Density and volume per atom for crystals that contain silver: calculated values

We computed density and volume per atom with PBE in GPAW 26.7.0 for 10 crystals that contain silver, and the table gives the results. The formula alone gives the mean atomic mass, so that column does not depend on the calculations.

| crystal | mean atomic mass (u) | density (g/cm³) | volume per atom (Å³) |
|---|---|---|---|
| NaScAg2AsP (P321) | 64.9 | 5.6 | 19.24 |
| Ag2O (antifluorite) | 77.2 | 7.9 | 16.15 |
| Cu3AgBr4 (P-43m) | 77.3 | 5.0 | 25.49 |
| NaYInAg (P4mm) | 83.6 | 5.5 | 25.43 |
| Zr2Ag (I4/mmm) | 96.8 | 7.5 | 21.39 |
| Ag4AsI (I4/mmm) | 105.6 | 7.3 | 23.93 |
| Cs2AgAuI3Cl3 (Fmm2) | 105.8 | 4.5 | 39.32 |
| Ag2Te (antifluorite) | 114.4 | 7.5 | 25.39 |
| AgW3 (Cmmm) | 164.8 | 16.6 | 16.45 |
| Ag3Au7Sn2Bi3 (P3m1) | 171.1 | 11.9 | 23.80 |

As a rule, crystals with a larger volume per atom here have a lower density, though not every pair follows it. Look at Ag2Te and NaScAg2AsP to see that the rule is not strict: Ag2Te has a larger volume per atom (25.39 Å³ against 19.24 Å³), but a higher density (7.5 g/cm³ against 5.6 g/cm³).

Ag2Te is denser than NaScAg2AsP even though it has the larger volume per atom. The reason is that its atoms are heavier on average, 114.4 u against 64.9 u. Ag2O and AgW3 have nearly the same volume per atom (16.15 Å³ and 16.45 Å³), but clearly different densities: 7.9 g/cm³ against 16.6 g/cm³. Looking at the volume per atom, Cs2AgAuI3Cl3 sits at the top with 39.32 Å³, while Ag2O is at the bottom with 16.15 Å³.